This table contains maximum gap near the Fermi level and defect formation energy of 11 point defects in crystals that contain silicon. The values come from PBE calculations run in VASP 6.6.1.

```
crystal    crystal structure                                             defect  max. gap near the Fermi level (eV)  defect formation energy (eV)
Si4Ge5Sn                  Cm  Sn-on-Si antisite (site 4 of 4), cell of 30 atoms                                0.33                         0.209
ZnAl6SiN8                 Pm                  Al interstitial, cell of 33 atoms                                1.51                         7.166
Si3Sn                     R3  Si-on-Sn antisite (site 3 of 3), cell of 24 atoms                                0.29                         0.461
Y2Si2O7                 C2/m                       Si vacancy, cell of 32 atoms                                3.87                        15.345
Si3Ge3N8                  Pm          N vacancy (site 6 of 8), cell of 27 atoms                                1.23                         2.933
SnSiO4                  Cmmm                       Si vacancy, cell of 23 atoms                                1.98                        12.659
Si7Ge3                   R3m  Si-on-Ge antisite (site 3 of 3), cell of 30 atoms                                0.57                         0.002
Zr2SiGeO8               Cmm2          O vacancy (site 2 of 4), cell of 23 atoms                                1.81                         3.474
ZrHfSi2O8                I-4         Si vacancy (site 2 of 2), cell of 59 atoms                                3.41                        13.552
SiC                     P3m1          C vacancy (site 5 of 5), cell of 39 atoms                                0.80                         3.463
SiGe                    C2/m                   H interstitial, cell of 37 atoms                                0.21                         1.400
```

The maximum gap near the Fermi level ranges from 0.21 eV for the H interstitial in SiGe to 3.87 eV for the Si vacancy in Y2Si2O7. Where the defect formation energy is higher, the maximum gap near the Fermi level is usually larger too. Compared with the Si-on-Ge antisite in Si7Ge3, the H interstitial in SiGe has a higher defect formation energy (1.400 eV against 0.002 eV) but a smaller maximum gap near the Fermi level (0.21 eV against 0.57 eV), contrary to the tendency. Averaged over the 4 entries that contain oxygen, the maximum gap near the Fermi level is 2.77 eV, compared with 0.71 eV for the rest.

The defects are neutral, and their energies refer to atoms exchanged with the pure elements.